Here we present longitudinal speed of sound, mean nearest-neighbour distance and estimated Vickers hardness for 12 crystals that contain indium, all calculated with PET-OMAD-S in UPET.

```
crystal               longitudinal speed of sound (km/s)  mean nearest-neighbour distance (Å)  estimated Vickers hardness (GPa)
AlGa2In2Sb5 (C222_1)                                3.73                                2.693                               3.5
Al2In2Sb3As (R3m)                                   3.95                                2.642                               3.4
In6SbAsP4 (C222)                                    4.24                                2.584                               4.0
Ga3InSb3As (R3m)                                    3.87                                2.580                               3.9
AlIn2BSb4 (Cm)                                      3.87                                2.516                               3.5
Al2Ga2InAs5 (Imm2)                                  4.73                                2.477                               4.9
Ga3In3SbAs2P3 (Cm)                                  4.36                                2.474                               4.3
Ga2In3P5 (I-4m2)                                    5.04                                2.443                               5.2
Al7InSb2As2P4 (Cm)                                  5.53                                2.426                               5.0
AlGa2In2N5 (C222_1)                                 6.54                                1.989                              11.3
InAlN2 (Pmc2_1)                                     6.90                                1.960                              11.5
Al3Ga3InN7 (Cm)                                     7.63                                1.922                              14.0
```

At the two ends of the mean nearest-neighbour distance range sit AlGa2In2Sb5, with 2.693 Å, and Al3Ga3InN7, with 1.922 Å. As a general tendency, the mean nearest-neighbour distance is smaller in crystals whose estimated Vickers hardness is higher. The trend does not hold for In6SbAsP4 and AlIn2BSb4. Although In6SbAsP4 has the higher estimated Vickers hardness (4.0 GPa versus 3.5 GPa), its mean nearest-neighbour distance of 2.584 Å is larger than the 2.516 Å of AlIn2BSb4.